For 11 crystals that contain chlorine I have computed the minimum direct gaps with WC, using FLEUR. The results are collected in the table below. The crystal structures used here had previously been relaxed with PBE+D3(BJ). The mean atomic mass is derived from the formula of each crystal and not from the calculations.

| crystal | structure | minimum direct gap (eV) | mean atomic mass (u) |
|---|---|---|---|
| Cs2CaH2Cl2 | P4/mmm | 3.76 | 54.1 |
| LiYPCl | R3m | 2.22 | 40.6 |
| ScCuBr2Cl2 | Cm | 0.68 | 56.5 |
| MgZnCl4 | C2/m | 4.41 | 38.6 |
| Mg2ZnCl6 | C2/m | 4.66 | 36.3 |
| GaCuBr2Cl2 | Cm | 0.65 | 60.7 |
| InAgCl4 | C2/m | 1.77 | 60.7 |
| LiLaPCl | R3m | 2.12 | 53.1 |
| ZnCl2 | R-3m | 4.17 | 45.4 |
| BiClO | P4/nmm | 2.86 | 86.8 |
| InAuCl4 | C2/m | 0.83 | 75.6 |

Looking down the table, I see that the crystals with a larger minimum direct gap mostly show a lower mean atomic mass. A counterexample: BiClO (minimum direct gap 2.86 eV, mean atomic mass 86.8 u) and ScCuBr2Cl2 (minimum direct gap 0.68 eV, mean atomic mass 56.5 u). The minimum direct gap of BiClO is larger, yet its mean atomic mass is higher. Among the crystals that contain zinc, of which there are 3, the minimum direct gap averages 4.41 eV, while among the rest it averages 1.86 eV.